### Calculated outward shift of the neighbours and defect formation energy of silicon vacancies in crystals that contain silicon

Listed are 10 silicon vacancies in crystals that contain silicon together with their outward shift of the neighbours and defect formation energy. The values were calculated in UPET with PET-MAD-S 1.6.

| crystal | crystal structure | defect | mean outward shift of neighbours (Å) | defect formation energy (eV) |
|---|---|---|---|---|
| TiSi2C3 | P3m1 | Si vacancy (site 1 of 4), cell of 47 atoms | 0.251 | 6.7 |
| V3Si | Pm-3n | Si vacancy, cell of 31 atoms | -0.004 | 4.8 |
| Si4Ge | R-3m | Si vacancy (site 2 of 4), cell of 29 atoms | -0.240 | 3.9 |
| Si9Ge5 | R3m | Si vacancy (site 5 of 9), cell of 41 atoms | -0.273 | 3.3 |
| SiGe7 | Cm | Si vacancy, cell of 31 atoms | -0.260 | 2.5 |
| Pd2Si | P-62m | Si vacancy (site 2 of 2), cell of 26 atoms | -0.027 | 2.2 |
| Mg2Pd3Si | R-3m | Si vacancy, cell of 23 atoms | 0.027 | 2.1 |
| HfTiSi4 | F222 | Si vacancy (next to 3 Hf, 9 Si and 2 Ti), cell of 35 atoms | -0.016 | 1.9 |
| Nb2MoSi6 | C222 | Si vacancy (next to 3 Mo, 2 Nb and 9 Si), cell of 35 atoms | -0.042 | 1.4 |
| CoNiSi2As2 | R3m | Si vacancy (next to 6 As, 3 Co and 1 Ni), cell of 23 atoms | -0.004 | -0.8 |

No consistent relation between the defect formation energy and the outward shift of the neighbours can be seen in these data. With 0.251 Å, the Si vacancy in TiSi2C3 shows the largest outward shift of the neighbours of the set, while the Si vacancy in Si9Ge5, with -0.273 Å, shows the smallest. Separating the 3 crystals that contain germanium from the others gives mean outward shift of the neighbours values of -0.258 Å and 0.026 Å respectively. All defects considered here are neutral. Their energies are given for exchange of atoms with the pure elements.